Calculated with PET-OMAD-S in UPET 0.3.1, the defect formation energy, maximum shift of a host atom and outward shift of the neighbours of 15 silicon vacancies are collected in the table below.

| crystal | crystal structure | defect | defect formation energy (eV) | max. shift of a host atom (Å) | mean outward shift of neighbours (Å) |
|---|---|---|---|---|---|
| Si5Sn3 | P3m1 | Si vacancy (site 4 of 5), cell of 31 atoms | −0.31 | 1.94 | −0.49 |
| SiSn7 | P3m1 | Si vacancy, cell of 31 atoms | 0.59 | 1.72 | −0.45 |
| Si5Sn2C | Cmm2 | Si vacancy (site 1 of 3), cell of 31 atoms | 0.95 | 0.57 | −0.32 |
| TiTaSi4 | Amm2 | Si vacancy (site 3 of 4), cell of 29 atoms | 1.06 | 0.15 | −0.04 |
| SiGe2Sn | Pmm2 | Si vacancy, cell of 31 atoms | 1.38 | 0.55 | −0.40 |
| Ni2Pd2Si3Ge | Pm | Si vacancy (site 3 of 3), cell of 31 atoms | 1.46 | 0.19 | 0.01 |
| CaAl2Si2 | P-3m1 | Si vacancy, +1% biaxial strain in the (0001) plane, cell of 29 atoms | 1.67 | 0.33 | −0.08 |
| Si2GeSn | Pmm2 | Si vacancy (next to 2 Si and 2 Sn), +2% biaxial strain in the (001) plane, cell of 31 atoms | 1.84 | 0.56 | −0.34 |
| NbReSi | P-62m | Si vacancy (6-fold site), cell of 26 atoms | 1.92 | 0.12 | −0.10 |
| Si5Ge7 | R3 | Si vacancy (site 5 of 5), cell of 23 atoms | 2.52 | 0.56 | −0.34 |
| Si5Ge3 | Amm2 | Si vacancy (site 3 of 4), +1% biaxial strain in the (100) plane, cell of 31 atoms | 2.80 | 0.62 | −0.31 |
| Zr3Cu4Si2 | P-62m | Si vacancy, cell of 26 atoms | 3.26 | 0.06 | 0.06 |
| NbSiC2 | P6_3mc | Si vacancy, cell of 31 atoms | 4.64 | 0.24 | 0.22 |
| MoSiC2 | P3m1 | Si vacancy (site 1 of 2), cell of 31 atoms | 5.88 | 0.23 | 0.19 |
| Si5SnC6 | Cm | Si vacancy (site 1 of 5), cell of 35 atoms | 7.01 | 0.66 | −0.05 |

Crystals with a higher defect formation energy mostly have a larger outward shift of the neighbours as well. Compared with the Si vacancy in TiTaSi4, the Si vacancy in Si5Ge7 has the higher defect formation energy (2.52 eV against 1.06 eV), yet its outward shift of the neighbours, at −0.34 Å against −0.04 Å, is smaller. Averaged over the 4 crystals that contain carbon, the defect formation energy is 4.62 eV. For the rest it is 1.65 eV. For the defect energies, the defects are neutral and the reference for exchanged atoms is the pure elements.